Birefringence and maximum zone-centre phonon frequency without LO shift of crystals that contain yttrium

This table records the calculated birefringence and maximum zone-centre phonon frequency without LO shift for 15 crystals that contain yttrium. All calculations were done with PBE in VASP 6.6.1. The results did not tell us which of these crystals can actually be made, and some of them have so far existed only on paper.

| crystal | structure | birefringence, extraordinary less ordinary index | max. phonon at Γ, no LO shift (cm⁻¹) |
|---|---|---|---|
| YCuO2 | P6_3/mmc | -0.123 | 701 |
| YAlO3 | R32 | -0.079 | 679 |
| YClO | P4/nmm | -0.073 | 504 |
| YScO3 | P3m1 | -0.069 | 543 |
| YAl3Ga2N6 | P3m1 | -0.064 | 804 |
| YScAl2O6 | P-3m1 | -0.057 | 792 |
| Y2O3 | P-3m1 | -0.049 | 485 |
| YAlO3 | R-3c | -0.047 | 739 |
| YAlO3 | P6_3/mmc | -0.043 | 828 |
| Y2Ti2O7 | Fd-3m | 0.000 | 748 |
| Cs2NaYCl6 | Fm-3m | 0.000 | 271 |
| Y2Hf2O7 | Fd-3m | 0.000 | 778 |
| Cs2LiYCl6 | Fm-3m | 0.000 | 267 |
| Y2Zr2O7 | Fd-3m | 0.000 | 751 |
| KYF4 | R-3m | 0.007 | 436 |

The values did not reveal any clear link between the birefringence and the maximum zone-centre phonon frequency without LO shift. The maximum zone-centre phonon frequency without LO shift ranged from 267 cm⁻¹ for Cs2LiYCl6 to 828 cm⁻¹ for YAlO3 (P6_3/mmc), so these two crystals had the lowest and the highest maximum zone-centre phonon frequency without LO shift in the set.